For 15 crystals that contain phosphorus, the formation energy and Debye temperature were computed with MACE-MPA-0 using MACE, and the results are given in the table.

```
crystal,formation energy (eV/atom),elastic Debye temperature (K)
Sc2ZrRu3P3 (Amm2),-1.1541,470
Ta3Nb2P5 (Cm),-0.9151,455
Al3B3Sb2PN3 (P31m),-0.4077,445
BPS3O (P1),-0.6941,436
Al2Ga3AsP4 (Cm),-0.4933,412
Mg3AsP (Cmme),-0.4805,378
Ga2CuPS2 (I-4m2),-0.5152,337
AlGaInAsP2 (Cm),-0.3788,334
AlGaIn6P8 (Pm),-0.2803,306
InP (rock salt),0.0045,304
In5AsP3N (R3m),-0.0811,263
GaIn2As2P (Imm2),-0.2742,256
In3AsP2 (P3m1),-0.2322,254
GaIn3As3P (Amm2),-0.2613,242
SnPbP2 (P2/c),0.0375,143
```

At 0.0375 eV/atom, SnPbP2 has the highest formation energy in the table, and Sc2ZrRu3P3, at -1.1541 eV/atom, has the lowest. A higher Debye temperature tends to go with a lower formation energy, although the relation is not strict.

The tendency does not hold for Al3B3Sb2PN3 and Ga2CuPS2: Al3B3Sb2PN3 has the higher Debye temperature of the two, 445 K against 337 K, but its formation energy, -0.4077 eV/atom, is higher than that of Ga2CuPS2, -0.5152 eV/atom. In the case of InP and GaIn3As3P, too, the expected relation does not hold. The Debye temperature of InP is higher (304 K versus 242 K for GaIn3As3P), but the formation energy of InP is higher (0.0045 eV/atom versus -0.2613 eV/atom). For the 7 crystals that contain indium, the mean formation energy comes to -0.2148 eV/atom, whereas the other crystals average -0.5778 eV/atom.